# Point defects in crystals that contain oxygen: calculated maximum atomic spin moment, maximum gap near the Fermi level and defect formation energy

Calculations with PBEsol in Quantum ESPRESSO supply the maximum atomic spin moment, maximum gap near the Fermi level and defect formation energy of the 16 point defects in crystals that contain oxygen gathered in the following table.

| crystal | crystal structure | defect | max. spin moment of an atom (μB) | max. gap near the Fermi level (eV) | defect formation energy (eV) |
|---|---|---|---|---|---|
| LiAlO2 | R-3m | F interstitial, −0.75% biaxial strain in the (0001) plane, cell of 29 atoms | 0.42 | 4.729 | 2.44 |
| La2O3 | P-3m1 | La vacancy, +1.5% biaxial strain in the (0001) plane, cell of 29 atoms | 0.30 | 3.861 | 12.50 |
| AlGaO3 | R32 | Al vacancy, cell of 39 atoms | 0.33 | 3.812 | 12.20 |
| LaGaO3 | R-3c | Ga vacancy, cell of 29 atoms | 0.35 | 3.802 | 8.87 |
| Mg6ZnO7 | C2/m | Mg vacancy (site 3 of 3), cell of 41 atoms | 0.26 | 3.701 | 7.78 |
| TaInO4 | P2/c | In-on-Ta antisite, cell of 24 atoms | 0.34 | 3.427 | 9.19 |
| BAsO4 | I-4 | B vacancy, cell of 29 atoms | 0.55 | 2.847 | 11.25 |
| LiTaO3 | R-3 | Ta interstitial, cell of 41 atoms | 0.07 | 2.324 | 3.52 |
| Mg2TaMoO6 | R3 | Mo vacancy, cell of 39 atoms | 0.90 | 1.899 | 0.05 |
| MgCdSn2O6 | R3 | Cd vacancy, cell of 39 atoms | 0.25 | 1.872 | 5.71 |
| Li2HfMoO6 | R3 | Li-on-Hf antisite, cell of 40 atoms | 0.55 | 1.798 | 11.10 |
| GaInO3 | R3c | Ga vacancy, cell of 39 atoms | 0.34 | 1.740 | 9.24 |
| Mg3Zn4O7 | R3m | Zn vacancy (site 1 of 4), cell of 41 atoms | 0.35 | 1.260 | 5.72 |
| K2SnO3 | Pnma | Sn vacancy, cell of 23 atoms | 0.32 | 1.259 | 7.95 |
| NaRhO2 | R-3m | Na vacancy, cell of 27 atoms | 0.08 | 1.212 | 1.97 |
| NiCO3 | R-3c | O interstitial, cell of 41 atoms | 1.56 | 0.320 | 3.45 |

In this table the maximum atomic spin moment and the maximum gap near the Fermi level show no clear relation. Between the Ta interstitial in LiTaO3 and the O interstitial in NiCO3 lies the full spread in maximum atomic spin moment, from 0.07 μB to 1.56 μB. Defect energies refer to neutral defects, with atoms exchanged with the pure elements.